**Mean nearest-neighbour distance and density of crystals of two elements**

The table below lists mean nearest-neighbour distance and density for 18 crystals of two elements. These are calculated values, obtained with PBEsol using VASP. The average atomic mass is just a consequence of the composition, so it is not an output of the calculations.

| crystal | structure | mean nearest-neighbour distance (Å) | density (g/cm³) | mean atomic mass (u) |
|---|---|---|---|---|
| AuPt | Cmme | 2.75 | 20.2 | 196.0 |
| LiHg3 | Cu3Au type | 3.08 | 12.2 | 152.2 |
| Lu2Y | R-3m | 3.38 | 8.5 | 146.3 |
| AuPd2 | Immm | 2.78 | 14.8 | 136.6 |
| Sn9Pb | C2 | 3.02 | 7.7 | 127.6 |
| Bi3As5 | R3m | 2.67 | 7.9 | 125.2 |
| CsRb | CsCl type | 5.00 | 1.9 | 109.2 |
| CuTe | P6_3/mmc | 2.51 | 6.5 | 95.6 |
| Pd2Ge | P6_3/mmc | 2.57 | 10.8 | 95.2 |
| Y3Ru | Pnma | 2.76 | 6.0 | 91.9 |
| Ag2S | P2_12_12_1 | 2.54 | 7.9 | 82.6 |
| EuCl2 | fluorite | 2.95 | 4.7 | 74.3 |
| CaGe2 | CdI2 type | 2.69 | 4.6 | 61.8 |
| Mn3Al | Cu3Au type | 2.54 | 6.9 | 47.9 |
| Ti2N | P-31m | 2.07 | 5.1 | 36.6 |
| VB | rock salt | 2.12 | 5.4 | 30.9 |
| Na3N | P6/mmm | 2.46 | 1.7 | 20.7 |
| LiC | WC type | 2.16 | 2.0 | 9.5 |

Looking at the mean nearest-neighbour distance, the range runs from 2.07 Å for Ti2N up to 5.00 Å for CsRb. Crystals with a larger mean nearest-neighbour distance tend to have a higher mean atomic mass as well, though this is a tendency rather than a strict rule.

CsRb and AuPt are a case where the trend breaks. Although CsRb has the larger mean nearest-neighbour distance, at 5.00 Å versus 2.75 Å, its mean atomic mass is lower, at 109.2 u versus 196.0 u. A similar case is EuCl2 against Bi3As5. The mean nearest-neighbour distance of EuCl2 is larger (2.95 Å versus 2.67 Å), but its mean atomic mass of 74.3 u is lower than the 125.2 u of Bi3As5. AuPt and Y3Ru have nearly the same mean nearest-neighbour distance (2.75 Å and 2.76 Å), but their mean atomic masses differ clearly, at 196.0 u and 91.9 u.